For 10 crystals that contain indium we calculated the densities of states near the Fermi level with vdW-DF-C09, using SIESTA 5.4.2. The results are collected in the table below. The geometries were taken from earlier relaxations performed with PBEsol. It should be borne in mind that the mean atomic mass is determined by the formula and not by the calculations.

| crystal | structure | DOS within 0.2 eV of the Fermi level (states/eV per atom) | mean atomic mass (u) |
|---|---|---|---|
| In4Co3Au | P3m1 | 0.918 | 104.13 |
| GaInSbN | P3m1 | 0.207 | 80.08 |
| GaInSbN | R3m | 0.200 | 80.08 |
| In4Cu3Au | P3m1 | 0.346 | 105.86 |
| In2Fe3 | R-3m | 0.860 | 79.43 |
| Ga4InSb4As | R3m | 0.047 | 95.57 |
| ScInAu2F6 | Fm-3m | 0.328 | 66.77 |
| InFe2O4 | R-3m | 0.536 | 41.50 |
| InCo2Sb | C2/m | 0.769 | 88.61 |
| In4AuPd3 | P3m1 | 0.357 | 121.94 |

The data show no consistent trend linking the mean atomic mass to the density of states near the Fermi level.

Whether all of these crystals can be prepared is not something the present calculations can decide, and several exist only on paper.